Distance to the site's neighbours and change in volume per atom of point defects in crystals that contain aluminium

For 7 point defects in crystals that contain aluminium we calculated the distance to the site's neighbours and change in volume per atom with r2SCAN+rVV10+SOC in the unnamed code, and the results are gathered in the table below.

```
crystal   crystal structure                      defect  mean distance to neighbours (Å)  change in volume (%)
Ti3AlC                Pm-3m  Ga-doped, cell of 40 atoms                            2.928                  −0.2
AlAgS2                 P3m1  Cd-doped, cell of 36 atoms                            2.638                   1.0
NbAlRu2             Heusler  Si-doped, cell of 32 atoms                            2.631                  −0.6
Al3Rh2Ru             P4/mmm  Zn-doped, cell of 24 atoms                            2.582                   0.0
AlNi              CsCl type                    12.5% Hf                            2.570                   4.9
AlCo2Si2              P-3m1  Cd-doped, cell of 45 atoms                            2.455                   1.4
NbAlO4                 C2/m                      25% Ga                            1.966                   1.5
```

Crystals with a larger distance to the site's neighbours mostly have a smaller change in volume per atom, although the trend is not strict. The tendency does not hold for Ga-doped Ti3AlC and Si-doped NbAlRu2. Although the distance to the site's neighbours of Ga-doped Ti3AlC is larger (2.928 Å against 2.631 Å), its change in volume per atom is larger than that of Si-doped NbAlRu2 (−0.2 % against −0.6 %). Looking at the change in volume per atom, the values span from −0.6 % for Si-doped NbAlRu2 to 4.9 % for AlNi with 12.5% Hf.